Crystals of space group P4/mmm: bulk modulus, elastic constant C13 and Poisson's ratio

The table lists bulk modulus, elastic constant C13 and Poisson's ratio for 8 crystals of space group P4/mmm, calculated with SevenNet-l3i5+D3(BJ) in SevenNet. Calculations like these say nothing about synthesis. Some of the crystals listed exist only on paper.

| crystal | bulk modulus (GPa) | C13 (GPa) | Poisson's ratio |
|---|---|---|---|
| CsRbCl2 | 18 | 8 | 0.261 |
| RbN3 | 22 | 12 | 0.357 |
| KN3 | 27 | 14 | 0.385 |
| CsRbF2 | 29 | 7 | 0.356 |
| RbHf2AlS6 | 68 | 26 | 0.296 |
| BaCaSn2O6 | 148 | 76 | 0.260 |
| NaLaSn2O6 | 157 | 97 | 0.289 |
| NaYSn2O6 | 160 | 93 | 0.290 |

The table shows a tendency for elastic constant C13 to follow bulk modulus. Crystals with a higher bulk modulus mostly have a higher elastic constant C13. CsRbF2 and RbN3 break the pattern. Bulk modulus: 29 GPa for CsRbF2, 22 GPa for RbN3. Elastic constant C13: 7 GPa for CsRbF2, 12 GPa for RbN3, so the elastic constant C13 of CsRbF2 is lower. For the 3 crystals that contain oxygen, the mean bulk modulus comes to 155 GPa. The other crystals give 33 GPa.